Computed Fermi velocity and density of states near the Fermi level of crystals that contain tantalum

The table lists 10 crystals that contain tantalum together with their Fermi velocity and density of states near the Fermi level. All values were calculated with RPBE in SIESTA. These results rest on structures relaxed with PBEsol, which is another method than the one used here.

```
crystal  structure  mean Fermi velocity (×10⁵ m/s)  DOS within 0.2 eV of the Fermi level (states/eV per atom)
TaAl3       I4/mmm                            3.48                                                       0.16
TaMoCS        P3m1                            5.21                                                       0.43
TaNbW2       F-43m                            7.06                                                       0.66
TaW           Cmmm                            6.56                                                       0.72
TaC        WC type                            3.74                                                       0.81
TaMn          Cmmm                            4.22                                                       0.95
TaW           R-3m                            5.11                                                       1.06
ScTa        P4/mmm                            3.49                                                       1.14
TaNb          Cmmm                            5.49                                                       1.36
TiTa          Cmmm                            3.66                                                       1.70
```

Put the Fermi velocity column next to the density of states near the Fermi level column and no pattern appears. In this set there is no clear link between them. TaMoCS and TaW (R-3m) have nearly the same Fermi velocity, 5.21 ×10⁵ m/s and 5.11 ×10⁵ m/s. Their values of density of states near the Fermi level, however, differ clearly: 0.43 states/eV per atom against 1.06 states/eV per atom. Of all the crystals here, TiTa has the highest density of states near the Fermi level, with 1.70 states/eV per atom. The lowest density of states near the Fermi level is found for TaAl3, with 0.16 states/eV per atom.